Calculated mean nearest-neighbour distance and density for crystals of space group Pmm2 that contain arsenic

For 11 crystals of space group Pmm2 that contain arsenic, the mean nearest-neighbour distance and density were calculated with LDA using CP2K, and the results are given below. The mean atomic mass was not a result of the calculations. It followed directly from the formula.

```
crystal       mean nearest-neighbour distance (Å)  density (g/cm³)  mean atomic mass (u)
InB3As2N2                                    1.65            4.865                  40.6
B4As2PN                                      1.71            3.377                  29.8
Al4As2PN                                     2.10            3.150                  37.8
In3BAs2P2                                    2.30            5.331                  70.9
Ga2In2AsP3                                   2.41            4.882                  67.1
AlGaIn2As2P2                                 2.43            4.756                  67.3
Al4SbAs3                                     2.46            3.974                  56.8
Al6Sb2As3P                                   2.48            3.844                  55.1
Cr2AsIBr2                                    2.49            5.434                  77.6
Ga5BSb5As                                    2.51            5.772                  86.9
In4SbAs3                                     2.64            5.751                 100.7
```

Ga5BSb5As had the highest density in the table (5.772 g/cm³), and Al4As2PN had the lowest density (3.150 g/cm³). Crystals with a higher mean atomic mass mostly had a higher density as well. Against this tendency, the density of Al4SbAs3 (3.974 g/cm³) was lower than that of InB3As2N2 (4.865 g/cm³), even though its mean atomic mass was higher (56.8 u against 40.6 u). For Al4SbAs3 the atoms were heavier on average than for InB3As2N2, but they took up more room (23.74 Å³ against 13.87 Å³), and this made Al4SbAs3 the less dense one. The 3 crystals that contain nitrogen had a mean density of 3.797 g/cm³, the others one of 4.968 g/cm³.